Calculated values of the maximum atomic spin moment and density of states near the Fermi level follow for 6 films that contain cobalt. The method is optB88-vdW, and the program is SIESTA. The structures used here are those relaxed with LDA.

```
crystal          crystal structure                    film  max. spin moment of an atom (μB)  DOS within 0.2 eV of the Fermi level (states/eV per atom)
CoRh(100)                     Pmmn                   7.8 Å                             1.804                                                      1.722
Co2Pt3Ir(11-20)                  –  8 Å, Ir at the surface                             1.798                                                      1.393
Co2NiPt3(11-20)                  –  8 Å, Ni at the surface                             1.842                                                      1.391
CoPt(11-20)                      –  8 Å, Co at the surface                             2.007                                                      1.260
FeCo2Pt3(11-20)                  –  8 Å, Fe at the surface                             3.188                                                      1.127
CoAg(11-20)                WC type                   7.9 Å                             1.700                                                      0.985
```

For these crystals, the density of states near the Fermi level gives no clear indication of the maximum atomic spin moment. The largest maximum atomic spin moment belongs to FeCo2Pt3(11-20) (3.188 μB), the smallest maximum atomic spin moment to CoAg(11-20) (1.700 μB).